# Crystals of space group R3m: transverse speed of sound and elastic constant C12

The table below lists 17 crystals of space group R3m with their transverse speed of sound and elastic constant C12, all calculated with MACE-MPA-0 in MACE.

\begin{tabular}{lrr}
\hline
crystal & transverse speed of sound (km/s) & C12 (GPa) \\
\hline
Ni2CuRu & 3.05 & 161.15 \\
ZrHf4C4O & 3.72 & 152.98 \\
Mg3AlGaO6 & 3.45 & 152.89 \\
HfNbSiC & 2.76 & 110.04 \\
Zr3Hf2Pb5O15 & 2.55 & 96.46 \\
Al8P7N & 3.86 & 84.23 \\
MoSiC2 & 3.98 & 76.96 \\
Ga5As2P2N & 2.50 & 64.76 \\
Si6GeSn & 3.39 & 52.05 \\
Si4Ge7Sn3 & 2.44 & 44.64 \\
BeHgS2 & 2.08 & 39.55 \\
Ga4InAs5 & 2.29 & 38.23 \\
Mg2Zn2CdSe5 & 2.08 & 35.09 \\
Zn2TeSe & 2.05 & 34.98 \\
Mg2TeSe & 2.05 & 31.99 \\
ScInS2 & 2.30 & 22.79 \\
DyTlTeSe & 1.64 & 14.82 \\
\hline
\end{tabular}

Broadly speaking, the crystals whose elastic constant C12 is higher are also the ones whose transverse speed of sound is higher. One exception is Ni2CuRu compared with MoSiC2: Ni2CuRu has the higher elastic constant C12 of the two (161.15 GPa against 76.96 GPa), yet its transverse speed of sound is lower (3.05 km/s against 3.98 km/s). Zr3Hf2Pb5O15 is another exception: its elastic constant C12 is higher than that of Si6GeSn (96.46 GPa against 52.05 GPa), yet its transverse speed of sound is lower (2.55 km/s against 3.39 km/s). The 4 crystals that contain selenium have a mean transverse speed of sound of 1.95 km/s, compared with 2.95 km/s for the others.

One limit to keep in mind: calculations of this kind do not show whether a crystal can be made, and some of these exist only on paper.